Interlayer binding energy and mean nearest-neighbour distance across sheets that contain selenium

For 10 sheets that contain selenium I calculated the interlayer binding energy and mean nearest-neighbour distance with LDA, using Quantum ESPRESSO, and collected the results in the table below.

| crystal | form | binding energy of the two layers (J/m²) | mean nearest-neighbour distance (Å) |
|---|---|---|---|
| PtSe2 | turned 180°, Se over Se | 0.09 | 2.4833 |
| SnSe2 | parallel, Se over Se | 0.09 | 2.6904 |
| MoTeSe | turned 180°, Se over Te | 0.10 | 2.5737 |
| WSe2 | turned 180°, Se over a hollow | 0.16 | 2.5103 |
| Ga2TeSe | turned 180°, Te over a hollow | 0.16 | 2.4744 |
| ZrSeS | turned 180°, S over Zr | 0.19 | 2.5712 |
| WSeS | turned 180°, S over W | 0.21 | 2.4277 |
| PtTeSe | turned 180°, Te over Te | 0.34 | 2.5706 |
| NbSe2 | turned 180°, Se over a hollow | 0.35 | 2.5690 |
| NbTeSe | turned 180°, Se over a hollow | 0.36 | 2.6362 |

In this table I can't see any clear relation between mean nearest-neighbour distance and interlayer binding energy.